### Computed volume per atom and Fermi velocity for a set of crystals that contain niobium

I calculated the volume per atom and Fermi velocity of 11 crystals that contain niobium with rev-vdW-DF2, using CP2K, and the values are collected below.

\begin{tabular}{lrr}
\hline
crystal & volume per atom (Å³) & mean Fermi velocity (×10⁵ m/s) \\
\hline
NbAg (Pmma) & 17.5 & 4.548 \\
NbAs2 (I4/mmm) & 17.2 & 7.887 \\
ZrNbC2 (P4/mmm) & 12.1 & 6.606 \\
NbB2 (P6/mmm) & 9.2 & 8.169 \\
NbW2 (CdI2 type) & 16.5 & 7.897 \\
TaNbC2 (R-3m) & 11.2 & 7.291 \\
NbTeS (R3m) & 23.5 & 1.943 \\
NbGe (zinc blende) & 25.2 & 2.977 \\
ZrNbCN (R3m) & 11.7 & 6.617 \\
TaNbAsP (Imm2) & 16.8 & 3.279 \\
NbS2 (R-3m) & 19.7 & 4.395 \\
\hline
\end{tabular}

NbGe has the largest volume per atom in the table (25.2 Å³), and NbB2 has the smallest volume per atom (9.2 Å³). The volume per atom and the Fermi velocity tend to run against each other: a larger volume per atom mostly comes with a lower Fermi velocity. Compared with ZrNbC2, NbAs2 has a larger volume per atom (17.2 Å³ against 12.1 Å³) and still a Fermi velocity that is higher (7.887 ×10⁵ m/s against 6.606 ×10⁵ m/s). The mean volume per atom is 11.7 Å³ for the 3 crystals that contain carbon and 18.2 Å³ for the remaining ones.